Calculated values of volume per atom and Fermi velocity for 7 crystals that contain aluminium follow. Method: r2SCAN. Program: VASP.

| crystal | volume per atom (Å³) | mean Fermi velocity (×10⁵ m/s) |
|---|---|---|
| Al3Ru (R-3m) | 15.0 | 8.27 |
| AlRh (NiAs type) | 13.9 | 5.26 |
| Al2CoNi (P4/mmm) | 11.5 | 3.98 |
| Al3Rh (P4/mmm) | 14.9 | 7.50 |
| NbAlCuRu (Pmmm) | 14.5 | 5.57 |
| AlIn (P4/mmm) | 21.3 | 14.68 |
| Al3Cu (I4/mmm) | 14.7 | 12.38 |

The Fermi velocity is highest for AlIn and lowest for Al2CoNi, at 14.68 ×10⁵ m/s and 3.98 ×10⁵ m/s. Where the Fermi velocity is higher, the volume per atom is mostly larger as well. Against this, Al3Cu has a higher Fermi velocity than Al3Ru (12.38 ×10⁵ m/s against 8.27 ×10⁵ m/s) but a smaller volume per atom (14.7 Å³ against 15.0 Å³).